**Crystals of two elements and their volume per atom and density**

For 13 crystals of two elements, we calculated the volume per atom and density with PET-OMat-S, running UPET 0.3.1. Here is what came out. The mean atomic mass needs no calculation, since the formula fixes it.

```
crystal,structure,volume per atom (Å³),mean atomic mass (u),density (g/cm³)
Rb3Sb,P6_3/mmc,51.054,94.5,3.1
InBr,Cmcm,34.104,97.4,4.7
Ge2Sn,C2/m,27.884,88.0,5.2
AuSb2,Pa-3,25.794,146.8,9.5
TeSe3,Cmmm,25.212,91.1,6.0
Mg5In,P-62m,22.862,39.4,2.9
TiAg,P4/nmm,17.482,77.9,7.4
LaNi2,cubic Laves,16.495,85.4,8.6
NbIr,Pmma,16.331,142.6,14.5
CuAg2,I4/mmm,15.809,93.1,9.8
Pt2Si,P-62m,14.872,139.4,15.6
GeC,WC type,11.444,42.3,6.1
PtH,rock salt,9.266,98.0,17.6
```

The density ranges from 2.9 g/cm³ for Mg5In up to 17.6 g/cm³ for PtH. As a rough rule here, the higher the density, the smaller the volume per atom.

The trend does not hold for Ge2Sn compared with Mg5In. With 5.2 g/cm³ against 2.9 g/cm³, Ge2Sn has the higher density, but its volume per atom of 27.884 Å³ is larger than that of Mg5In, which is 22.862 Å³. Although the atoms of Ge2Sn take up more room than those of Mg5In, Ge2Sn is denser. Its mean atomic mass of 88.0 u, compared with 39.4 u for Mg5In, more than makes up for the larger volume, and that is the whole explanation.